For 13 crystals of three elements, band gaps were computed. The method was DD-RSH-CAM, and the program was VASP. The table shows the results. The crystal structures were relaxed beforehand with HSE06+D3, a different method. The mean atomic mass comes from the formula, not from the calculations.

<table>
<tr><th>crystal</th><th>structure</th><th>mean atomic mass (u)</th><th>band gap (eV)</th></tr>
<tr><td>Sb3As5Se12</td><td>Pm</td><td>84</td><td>0.841</td></tr>
<tr><td>SbAs3Se6</td><td>Pmc2_1</td><td>82</td><td>0.859</td></tr>
<tr><td>MgAsSe3</td><td>R-3</td><td>67</td><td>2.771</td></tr>
<tr><td>MgPSe3</td><td>R-3</td><td>58</td><td>3.491</td></tr>
<tr><td>MoH3F3</td><td>R3m</td><td>22</td><td>5.682</td></tr>
<tr><td>HgH6C2</td><td>P2_1/c</td><td>26</td><td>6.909</td></tr>
<tr><td>AsNF2</td><td>Cmc2_1</td><td>32</td><td>7.720</td></tr>
<tr><td>AsOF</td><td>Cc</td><td>37</td><td>7.720</td></tr>
<tr><td>NbGaF8</td><td>Cmmm</td><td>31</td><td>9.018</td></tr>
<tr><td>NbInF8</td><td>Amm2</td><td>36</td><td>9.445</td></tr>
<tr><td>ScNbF8</td><td>Amm2</td><td>29</td><td>9.466</td></tr>
<tr><td>PNF2</td><td>Cmc2_1</td><td>21</td><td>10.671</td></tr>
<tr><td>NbAlF8</td><td>Amm2</td><td>27</td><td>10.719</td></tr>
</table>

The band gap is largest for NbAlF8 (10.719 eV) and smallest for Sb3As5Se12 (0.841 eV). A higher mean atomic mass mostly goes with a smaller band gap. Compare NbInF8 and MoH3F3. For NbInF8, the mean atomic mass is 36 u, for MoH3F3 it is 22 u. So the mean atomic mass of NbInF8 is higher. But the band gap of NbInF8, 9.445 eV, is larger than that of MoH3F3, 5.682 eV. NbGaF8 and HgH6C2 likewise do not follow the tendency. For NbGaF8, the mean atomic mass is 31 u. For HgH6C2, it is 26 u. The band gap is 9.018 eV for NbGaF8 and 6.909 eV for HgH6C2. So NbGaF8 has the higher mean atomic mass, but its band gap is larger. 4 crystals contain selenium. Their mean band gap is 1.990 eV. For the others it is 8.594 eV.